**Calculated net spin moment per atom and mean nearest-neighbour distance of films with (110) faces**

Here we present net spin moment per atom and mean nearest-neighbour distance for 15 films with (110) faces, all calculated with PBEsol in GPAW.

| crystal | crystal structure | film | net moment per atom (μB) | mean nearest-neighbour distance (Å) |
|---|---|---|---|---|
| MnRh2Sn(110) | Heusler | 4.4 Å | 1.099 | 2.5961 |
| Co2NiGe(110) | Heusler | 5.9 Å | 0.626 | 2.3865 |
| GaFe3(110) | Fm-3m | 4.0 Å | 1.835 | 2.4081 |
| FeRu2Sn(110) | Heusler | 4.3 Å | 0.679 | 2.5139 |
| TiFeSb(110) | half-Heusler | 4.2 Å | 0.312 | 2.2002 |
| InFeCo2(110) | Heusler | 8.3 Å | 1.292 | 2.4354 |
| MnNi2Sn(110) | Heusler | 8.4 Å | 1.060 | 2.5063 |
| MnGa(110) | P4/mmm | 9.4 Å | 1.309 | 2.5835 |
| MnFe(110) | CsCl type | 5.9 Å | 1.669 | 2.3687 |
| AlCo2Cu2(110) | Imm2 | 4.1 Å | 0.591 | 2.3984 |
| FeCoB(110) | Fmmm | 3.5 Å | 1.115 | 1.9652 |
| MnNi(110) | CsCl type | 4.1 Å | 2.228 | 2.4112 |
| Ni3Pt(110) | P4/mmm | 7.4 Å | 0.583 | 2.4146 |
| FeCo2Si(110) | Heusler | 5.9 Å | 1.190 | 2.3650 |
| Cs2NaFeF6(110) | Fm-3m | 9.2 Å | 0.500 | 2.1849 |

Here the net spin moment per atom and the mean nearest-neighbour distance appear largely unrelated. MnRh2Sn(110) and FeCoB(110) are close in net spin moment per atom (1.099 μB, 1.115 μB) yet far apart in mean nearest-neighbour distance (2.5961 Å, 1.9652 Å). The net spin moment per atom is largest for MnNi(110) (2.228 μB) and smallest for TiFeSb(110) (0.312 μB).